Each row below is one of 9 elemental crystals, with its density of states near the Fermi level, Fermi velocity and mean nearest-neighbour distance as calculated by GPAW using WC.

```
crystal  structure  DOS within 0.2 eV of the Fermi level (states/eV per atom)  mean Fermi velocity (×10⁵ m/s)  mean nearest-neighbour distance (Å)
Ag             hcp                                                        0.3                          12.989                                 2.87
Cu             fcc                                                        0.3                          10.962                                 2.53
Ru             fcc                                                        1.1                           6.969                                 2.67
Rh             fcc                                                        1.3                           6.037                                 2.69
Pt             fcc                                                        1.8                           4.211                                 2.78
Ca             fcc                                                        1.3                           3.709                                 3.86
Ti             fcc                                                        1.6                           3.563                                 2.87
Hf             hcp                                                        0.8                           3.509                                 3.10
Ti             bcc                                                        2.2                           3.088                                 2.78
```

Of all entries, Ti (bcc) has the lowest Fermi velocity and Ag the highest, at 3.088 ×10⁵ m/s and 12.989 ×10⁵ m/s respectively. The density of states near the Fermi level mostly runs against the Fermi velocity: when the Fermi velocity is higher, the density of states near the Fermi level is usually lower. An example that goes the other way: the Fermi velocity of Pt (4.211 ×10⁵ m/s) is higher than that of Hf (3.509 ×10⁵ m/s), and still Pt has a higher density of states near the Fermi level, 1.8 states/eV per atom compared with 0.8 states/eV per atom.